Calculated effective electron mass and band gap of crystals of four elements

The following table contains calculated values of the effective electron mass and band gap for 9 crystals of four elements. The calculations were performed in SIESTA 5.4.2 with PBEsol+D3(BJ). Structural relaxation was carried out in advance with PBEsol, not with the method used for the values reported here. The values of mean atomic mass were taken from the formulas and are not outputs of the calculations.

```
crystal      structure  electron mass (mₑ)  band gap (eV)  mean atomic mass (u)
Cs6ZnSnS6           Cm                0.42          1.977                 83.85
Zn2GeSnO6           R3                0.20          1.415                 41.81
BaLaBiI8            C2                0.47          1.103                136.40
MgZnCd3Te5         R3m                0.09          0.995                106.49
BaLaBiH8            C2                0.58          0.821                 44.84
Zn3Cd4HgTe8         C2                0.06          0.731                116.70
Al2GaP2N         I-4m2                0.12          0.339                 33.27
Al2GaIn2As5        R3m                0.04          0.326                 72.79
AlGa2InAs4          Pm                0.03          0.311                 72.62
```

The largest band gap in the table belongs to Cs6ZnSnS6 (1.977 eV). The smallest belongs to AlGa2InAs4 (0.311 eV). As a rule, though not without exceptions, the crystals with the larger effective electron mass are also those with the larger band gap. This does not hold for BaLaBiH8 and Zn2GeSnO6. The effective electron mass is 0.58 mₑ for BaLaBiH8 and 0.20 mₑ for Zn2GeSnO6, whereas the band gap is 0.821 eV for BaLaBiH8 and 1.415 eV for Zn2GeSnO6, so that the band gap of BaLaBiH8 is smaller. A mean band gap of 0.325 eV is obtained for the 3 crystals that contain gallium, against 1.174 eV for all others.